Using SevenNet-0 calculations run in SevenNet, the minimum optical phonon frequency and estimated Vickers hardness were determined for 7 crystals of space group P3m1. The results are shown below.

\begin{tabular}{lrr}
\hline
crystal & min. optical phonon at Γ (cm⁻¹) & estimated Vickers hardness (GPa) \\
\hline
GaAlN2 & 179.8 & 14.67 \\
GaInSb2 & 41.3 & 1.89 \\
AlGa3In2P6 & 37.2 & 4.33 \\
Al3SbAs2 & 54.9 & 3.65 \\
Al6Sb5As & 30.2 & 2.88 \\
Al3P2N & 96.7 & 5.59 \\
Al2Ga3InN6 & 67.4 & 12.73 \\
\hline
\end{tabular}

In these crystals, a higher estimated Vickers hardness generally goes along with a higher minimum optical phonon frequency. A counterexample is provided by AlGa3In2P6, whose estimated Vickers hardness of 4.33 GPa is higher than the 1.89 GPa of GaInSb2, while its minimum optical phonon frequency of 37.2 cm⁻¹ is lower than that of GaInSb2, which is 41.3 cm⁻¹. The two ends of the range in minimum optical phonon frequency are marked by GaAlN2, with 179.8 cm⁻¹, and by Al6Sb5As, with 30.2 cm⁻¹. Taking the 3 crystals that contain nitrogen as one group, their mean minimum optical phonon frequency comes to 114.6 cm⁻¹, against 40.9 cm⁻¹ for all other crystals in the table.